## Layer spacing and mean nearest-neighbour distance of sheets that contain tin

This table summarises the layer spacing and mean nearest-neighbour distance of 8 sheets that contain tin. The values are not measured but were calculated with vdW-DF-cx in SIESTA.

| crystal | form | layer spacing (Å) | mean nearest-neighbour distance (Å) |
|---|---|---|---|
| CuSnO2 | 2 layers | 4.043 | 2.034 |
| GeSnSe4 | 2 layers | 6.070 | 2.650 |
| TiSnS4 | 2 layers | 5.695 | 2.476 |
| HfSnS4 | 2 layers | 5.803 | 2.563 |
| SnTeS | 2 layers | 6.510 | 2.767 |
| SnBiSbTe4 | 2 layers | 13.917 | 3.100 |
| PtSnS4 | 2 layers | 5.329 | 2.444 |
| SnO | 4 layers | 4.787 | 2.264 |

At the extremes of the table are SnBiSbTe4, whose layer spacing of 13.917 Å is the largest layer spacing listed, and CuSnO2, whose layer spacing of 4.043 Å is the smallest layer spacing. The ranking by mean nearest-neighbour distance and the ranking by layer spacing coincide for every crystal in the table.